Table of mean nearest-neighbour distance and surface energy for films with (100) faces

Below are the mean nearest-neighbour distance and surface energy of 12 films with (100) faces. All values come from MACE-MPA-0 calculations run in MACE.

```json
[
  {"crystal": "TiO2(100)", "crystal structure": "P4_2/mnm", "film": "11.5 Å", "mean nearest-neighbour distance (Å)": 1.89, "surface energy (J/m²)": 0.596},
  {"crystal": "IrO2(100)", "crystal structure": "rutile", "film": "13.5 Å", "mean nearest-neighbour distance (Å)": 1.97, "surface energy (J/m²)": 1.757},
  {"crystal": "TaVN2(100)", "crystal structure": "Imm2", "film": "8.6 Å", "mean nearest-neighbour distance (Å)": 2.05, "surface energy (J/m²)": 2.019},
  {"crystal": "Hf4N3(100)", "crystal structure": "I4/mmm", "film": "4.5 Å", "mean nearest-neighbour distance (Å)": 2.19, "surface energy (J/m²)": 1.620},
  {"crystal": "Ni2PI(100)", "crystal structure": "Pmn2_1", "film": "3.5 Å", "mean nearest-neighbour distance (Å)": 2.19, "surface energy (J/m²)": 0.180},
  {"crystal": "CoNiSi2(100)", "crystal structure": "P2_1", "film": "13.2 Å", "mean nearest-neighbour distance (Å)": 2.29, "surface energy (J/m²)": 1.956},
  {"crystal": "GaNi2As(100)", "crystal structure": "Pmn2_1", "film": "6.9 Å", "mean nearest-neighbour distance (Å)": 2.35, "surface energy (J/m²)": 1.145},
  {"crystal": "LuNi2Ge2(100)", "crystal structure": "I4/mmm", "film": "8.1 Å", "mean nearest-neighbour distance (Å)": 2.45, "surface energy (J/m²)": 1.285},
  {"crystal": "MnWAs(100)", "crystal structure": "P4/nmm", "film": "5.7 Å", "mean nearest-neighbour distance (Å)": 2.47, "surface energy (J/m²)": 1.472},
  {"crystal": "V8Au(100)", "crystal structure": "I4/mmm", "film": "13.3 Å", "mean nearest-neighbour distance (Å)": 2.52, "surface energy (J/m²)": 2.582},
  {"crystal": "MoSiGe(100)", "crystal structure": "Pnma", "film": "9.3 Å", "mean nearest-neighbour distance (Å)": 2.53, "surface energy (J/m²)": 1.766},
  {"crystal": "GeSn(100)", "crystal structure": "C2/m", "film": "8.1 Å", "mean nearest-neighbour distance (Å)": 2.70, "surface energy (J/m²)": 0.401}
]
```

The mean nearest-neighbour distance is largest for GeSn(100) (2.70 Å) and smallest for TiO2(100) (1.89 Å). Here the mean nearest-neighbour distance shows no consistent relation to the surface energy. The surface energy hardly differs between IrO2(100) (1.757 J/m²) and MoSiGe(100) (1.766 J/m²), while the mean nearest-neighbour distance does: 1.97 Å against 2.53 Å.